## Results for germanium-doped crystals: change in volume per atom and distance to the site's neighbours

The change in volume per atom and distance to the site's neighbours of 11 germanium-doped crystals were computed at the SevenNet-l3i5 level with SevenNet 0.13.0. The table below collects the results.

\begin{tabular}{lrrrr}
\hline
crystal & crystal structure & defect & change in volume (\%) & mean distance to neighbours (Å) \\
\hline
Nb3Si & Pm-3n & Ge-doped, cell of 32 atoms & 0.37 & 2.88 \\
Al5Cu & P-3m1 & Ge-doped, cell of 24 atoms & 0.41 & 2.80 \\
CoNiSi4 & R-3m & Ge-doped, cell of 24 atoms & 0.89 & 2.57 \\
GaAs & Pa-3 & Ge-doped, cell of 32 atoms & 0.02 & 2.50 \\
GaB2P3 & Cmc2\_1 & Ge-doped, cell of 24 atoms & 0.01 & 2.36 \\
SiC & P6\_3mc & Ge-doped, cell of 48 atoms & 2.99 & 2.26 \\
ScAl3O6 & R3 & Ge-doped, cell of 40 atoms & -0.17 & 2.11 \\
AlGa2InO6 & R3 & Ge-doped, cell of 40 atoms & -1.41 & 2.03 \\
Ta2O5 & Cmmm & Ge-doped, cell of 28 atoms & 2.53 & 1.96 \\
ZrHf3O8 & P-4m2 & Ge-doped, cell of 24 atoms & -3.03 & 1.96 \\
Ga3AlN4 & Pmc2\_1 & Ge-doped, cell of 32 atoms & 0.85 & 1.92 \\
\hline
\end{tabular}

At 2.88 Å, Ge-doped Nb3Si showed the largest distance to the site's neighbours of the table. Ge-doped Ga3AlN4 showed the smallest distance to the site's neighbours, at 1.92 Å. The distance to the site's neighbours showed no clear dependence on change in volume per atom across the table. The 4 crystals that contain oxygen had a mean distance to the site's neighbours of 2.01 Å, the others one of 2.47 Å.